## Crystals that contain oxygen compared by band gap and effective hole mass

Each row of the table is one of 8 crystals that contain oxygen, and the columns give the band gap and effective hole mass. These values were obtained by calculation with HSE06 in VASP 6.6.1. Before these calculations, the crystal structures had been relaxed with a different method, PBEsol.

```
crystal     structure  band gap (eV)  hole mass (mₑ)
CaTiO3           Amm2           3.83           1.220
PbTiO3           Amm2           3.04           0.458
Lu2O3            R-3c           5.91           1.264
BaSrZr2O6         R3m           4.89           1.284
SiO2         P4_12_12           7.40           1.772
Ga2O3            R-3c           4.55           1.284
MgZnO2          I-42d           3.72           1.265
Ca2Hf2S3O3       Fmm2           2.57           0.714
```

For effective hole mass, the table runs from 0.458 mₑ for PbTiO3 up to 1.772 mₑ for SiO2. There is a tendency here, though not a strict law. A larger band gap generally goes with a larger effective hole mass. The trend breaks for Lu2O3 and Ga2O3: Lu2O3 has a larger band gap (5.91 eV, against 4.55 eV for Ga2O3), but the effective hole mass of Lu2O3 is smaller, at 1.264 mₑ against 1.284 mₑ.